**Table of mean nearest-neighbour distance, formation energy and static permittivity for crystals of three elements**

The table lists mean nearest-neighbour distance, formation energy and static permittivity for 9 crystals of three elements. I calculated every value with PBE, running VASP.

```
crystal   structure  mean nearest-neighbour distance (Å)  formation energy (eV/atom)  static relative permittivity
GaPO4        P3_121                                 1.60                      -2.123                          5.84
SnSiO4        F-43m                                 1.67                      -1.985                          4.47
LiIO3          P6_3                                 1.89                      -1.012                          8.29
ScAl5N6        P31m                                 1.91                      -1.426                         10.13
ScTaO4       I4_1/a                                 1.95                      -3.129                         54.06
Mg2SnO4      spinel                                 2.03                      -2.262                         10.01
Al3As2P        Imm2                                 2.42                      -0.531                         11.18
Al4As3P          Cm                                 2.43                      -0.518                         11.28
SrMg2As2      P-3m1                                 2.80                      -0.965                         15.45
```

ScTaO4 has the highest static permittivity in the table, at 54.06, and SnSiO4 the lowest, at 4.47. Crystals with a higher static permittivity mostly have a larger mean nearest-neighbour distance as well, though not in every case. ScTaO4 and Al3As2P go the other way. The static permittivity is 54.06 for ScTaO4 and 11.18 for Al3As2P, so higher for ScTaO4, but the mean nearest-neighbour distance of ScTaO4 is smaller, 1.95 Å against 2.42 Å.